We calculated the band gap and ionisation energy of 6 films with (11-20) faces that contain arsenic with PBEsol+D3(BJ), using GPAW 26.7.0. The results are collected in the table. Structural relaxation was done beforehand, with r2SCAN.

| crystal | crystal structure | film | band gap (eV) | ionisation energy (eV) |
|---|---|---|---|---|
| In2SbAs(11-20) | R3m | 8.9 Å | 0.713 | 4.764 |
| Al2SbAs(11-20) | R3m | 10.5 Å | 0.533 | 5.019 |
| Ga2AsP(11-20) | R3m | 11.8 Å | 1.000 | 5.074 |
| InAs(11-20) | wurtzite | 8.6 Å | 1.048 | 5.122 |
| Ga2AsN(11-20) | P3m1 | 3.6 Å | 2.109 | 5.341 |
| Al2GaAs2P(11-20) | P3m1 | 7.9 Å | 1.138 | 5.370 |

- Of the crystals in the table, Al2GaAs2P(11-20) has the highest ionisation energy (5.370 eV) and In2SbAs(11-20) the lowest (4.764 eV).
- There is a tendency for the ionisation energy to be higher when the band gap is larger.
- Compare In2SbAs(11-20) with Al2SbAs(11-20). The band gap of In2SbAs(11-20) is larger (0.713 eV against 0.533 eV), while its ionisation energy is lower (4.764 eV against 5.019 eV), contrary to the tendency.
- The mean ionisation energy is 5.262 eV for the 3 crystals that contain gallium and 4.968 eV for all others.